Using the unnamed code and PBEsol, the maximum zone-centre phonon frequency without LO shift, minimum direct gap, minimum optical phonon frequency and formation energy were calculated for 11 crystals of four elements. The results are tabulated below.

```
crystal,structure,"max. phonon at Γ, no LO shift (cm⁻¹)",minimum direct gap (eV),min. optical phonon at Γ (cm⁻¹),formation energy (eV/atom)
AlGaBN3,P3m1,1078.4,3.29,138.6,-0.80
ScAl2InO6,I-42m,875.5,1.72,-287.6,-2.67
Sr2MgB2S6,C2/m,862.4,1.64,-61.8,-1.24
CaHf2PbO6,P4/mmm,844.2,3.45,-198.9,-2.89
Sr2HfSnO6,I4/m,787.2,4.19,-78.0,-2.88
LaTaPb2O6,I4/m,778.2,1.81,-134.3,-2.30
ScAl2GaO6,P-3m1,750.6,3.39,114.1,-2.89
BaZr2PbO6,Cm,716.0,3.77,-28.8,-2.95
Al2GaInN4,Pmm2,701.8,1.73,118.8,-0.83
Al3InAsP3,Pmm2,438.4,1.43,69.9,-0.44
Ga3CuP2Te2,P-4m2,339.9,0.28,46.6,-0.28
```

The minimum direct gaps range from 0.28 eV for Ga3CuP2Te2 to 4.19 eV for Sr2HfSnO6. The minimum direct gaps and formation energies broadly run against each other: where the minimum direct gap is larger, the formation energy is mostly lower. A case that does not fit is the comparison of AlGaBN3 (minimum direct gap 3.29 eV, formation energy -0.80 eV/atom) with ScAl2InO6 (minimum direct gap 1.72 eV, formation energy -2.67 eV/atom), where the larger minimum direct gap is accompanied by a higher formation energy. For ScAl2InO6 the minimum direct gap is 1.72 eV and the formation energy -2.67 eV/atom. For Al2GaInN4 the values are 1.73 eV and -0.83 eV/atom, so only the formation energy differs appreciably. Of the crystals in the table, 6 contain oxygen. Their mean minimum direct gap is 3.06 eV, while that of the rest is 1.67 eV. Any negative frequency listed in the table above represents an imaginary mode. Its presence means that the structure, as given, is not stable.